# Outward shift of the neighbours and gap between filled and empty levels in oxygen vacancies, calculated values

Each row gives one of 8 oxygen vacancies, with the outward shift of the neighbours and gap between filled and empty levels calculated with PBE in VASP.

| crystal | crystal structure | defect | mean outward shift of neighbours (Å) | gap between filled and empty levels (eV) |
|---|---|---|---|---|
| MgAlInO4 | R3m | O vacancy (next to 1 Al and 3 Mg), cell of 27 atoms | −0.013 | 0.439 |
| TaNbO5 | P2_1/m | O vacancy (site 4 of 4), cell of 27 atoms | 0.394 | 0.000 |
| Li5SbO5 | C2/m | O vacancy (site 2 of 3), cell of 32 atoms | 0.032 | 1.293 |
| HfSnO4 | Pmn2_1 | O vacancy (next to 3 Hf), cell of 23 atoms | 0.017 | 0.000 |
| HfTiPb2O6 | Pmm2 | O vacancy (next to 2 Ti), cell of 29 atoms | 0.209 | 0.873 |
| HfSiO4 | F-43m | O vacancy, cell of 23 atoms | −0.306 | 3.653 |
| Mg3ZnO4 | Cmmm | O vacancy (next to 4 Mg and 2 Zn), cell of 31 atoms | −0.046 | 2.261 |
| MgZn2O3 | Cmc2_1 | O vacancy (next to 4 Zn), cell of 23 atoms | −0.164 | 1.608 |

As a rule, the outward shift of the neighbours is smaller where the gap between filled and empty levels is larger, with some exceptions. The O vacancy in Li5SbO5 has a larger gap between filled and empty levels than the O vacancy in MgAlInO4 (1.293 eV against 0.439 eV). Its outward shift of the neighbours, at 0.032 Å, is nevertheless larger than the −0.013 Å of the O vacancy in MgAlInO4.